### Calculated density of states near the Fermi level and work function for films that contain germanium

We consider 9 films that contain germanium. Their density of states near the Fermi level and work function were computed in GPAW at the PBE level and are listed below. The crystal structures had been relaxed beforehand with LDA.

| crystal | crystal structure | film | DOS within 0.2 eV of the Fermi level (states/eV per atom) | work function (eV) |
|---|---|---|---|---|
| CaGe(001) | Cmcm | 3.9 Å | 1.11 | 2.9 |
| W2MoSi5Ge(010) | Fmm2 | 6.8 Å | 0.72 | 4.3 |
| Ti2Si3Ge(010) | – | 8 Å, Ge at the surface | 0.55 | 4.5 |
| Cu3Pt3Ge2Sn4(10-10) | – | 11 Å, Ge at the surface | 0.49 | 4.5 |
| NiGe(100) | Pnma | 7.9 Å | 0.53 | 4.6 |
| Ni4Si3Ge(100) | – | 10 Å, Ge at the surface | 0.42 | 4.6 |
| Si4Ge3C(010) | Cm | 9.2 Å | 0.26 | 4.7 |
| PtIrGe2(010) | Pmn2_1 | 11.0 Å | 0.49 | 4.8 |
| Pt2SiGe(100) | Pmn2_1 | 3.6 Å | 0.50 | 4.8 |

On the whole, the density of states near the Fermi level is lower where the work function is larger. This is a tendency, not a law. Not every pair follows this. Pt2SiGe(100) has a work function of 4.8 eV, and Ni4Si3Ge(100) one of 4.6 eV. The density of states near the Fermi level of Pt2SiGe(100) is higher, however, at 0.50 states/eV per atom compared with 0.42 states/eV per atom.